Here we give the elastic constant C13 and density of 21 crystals of space group I-4. The values come from PET-OMat-S calculations in UPET 0.3.1. Some of these crystals exist only on paper. Calculations like these do not show which ones can be made.

| crystal | C13 (GPa) | density (g/cm³) |
|---|---|---|
| LiCdAsO4 | 43.2 | 4.1 |
| SiGe5N8 | 148.8 | 5.3 |
| HfGe5N8 | 133.5 | 6.3 |
| BeAg2SnSe4 | 42.2 | 5.4 |
| LiZnAsO4 | 50.0 | 3.7 |
| Ge5SnN8 | 131.5 | 5.7 |
| Ga2HgTe4 | 20.4 | 6.0 |
| HfC5N8 | 84.2 | 4.6 |
| HfSn5N8 | 87.3 | 6.7 |
| HfSi5N8 | 171.6 | 4.8 |
| LiAl2AgTe4 | 28.3 | 4.5 |
| Hf5SiN8 | 47.8 | 9.3 |
| GaCu2BiSe4 | 45.3 | 5.9 |
| Sc2AlGaN4 | 130.6 | 3.9 |
| HfSiSn2O8 | 127.2 | 7.3 |
| ZnSi2GeP4 | 46.9 | 3.3 |
| NaGe2BiP4 | 37.4 | 4.3 |
| AlTlAg2S4 | 46.7 | 5.0 |
| BeCu2GeTe4 | 40.4 | 5.7 |
| VGaCu2Se4 | 54.2 | 5.2 |
| MnCuAgSiTe4 | 37.3 | 5.4 |

Of all crystals here, HfSi5N8 has the highest elastic constant C13. Its value is 171.6 GPa. The lowest elastic constant C13 belongs to Ga2HgTe4, with 20.4 GPa. Knowing the density of a crystal here does not tell us much about its elastic constant C13.